Calculated minimum direct gaps of crystals that contain sulfur

The table lists the minimum direct gaps of 9 crystals that contain sulfur, which we calculate with rMGGAC in VASP 6.6.1. Before these calculations, r2SCAN relaxes all crystal structures. The column of mean atomic masses needs no calculation, since the formula fixes it.

```json
[
  {"crystal": "GaCuHg2S4", "structure": "I-4", "minimum direct gap (eV)": 0.5, "mean atomic mass (u)": 82.8},
  {"crystal": "YAgS2", "structure": "P3m1", "minimum direct gap (eV)": 3.1, "mean atomic mass (u)": 65.2},
  {"crystal": "Cd2TeS", "structure": "R3m", "minimum direct gap (eV)": 1.1, "mean atomic mass (u)": 96.1},
  {"crystal": "AlAuS2", "structure": "R-3m", "minimum direct gap (eV)": 2.5, "mean atomic mass (u)": 72.0},
  {"crystal": "Zn2TeS", "structure": "R3m", "minimum direct gap (eV)": 1.4, "mean atomic mass (u)": 72.6},
  {"crystal": "In2S3", "structure": "P-3m1", "minimum direct gap (eV)": 1.8, "mean atomic mass (u)": 65.2},
  {"crystal": "Be4S3O", "structure": "P-43m", "minimum direct gap (eV)": 3.3, "mean atomic mass (u)": 18.5},
  {"crystal": "Y2S3", "structure": "P-3m1", "minimum direct gap (eV)": 2.8, "mean atomic mass (u)": 54.8},
  {"crystal": "InAuS2", "structure": "R-3m", "minimum direct gap (eV)": 2.2, "mean atomic mass (u)": 94.0}
]
```

Be4S3O has the largest minimum direct gap in the table, 3.3 eV, and GaCuHg2S4 has the smallest minimum direct gap, 0.5 eV. We see mean atomic mass and minimum direct gap move in opposite directions in most rows: a crystal with a higher mean atomic mass usually has a smaller minimum direct gap. InAuS2 and Zn2TeS go against this tendency. The mean atomic mass of InAuS2 is higher (94.0 u against 72.6 u), yet its minimum direct gap is larger (2.2 eV against 1.4 eV).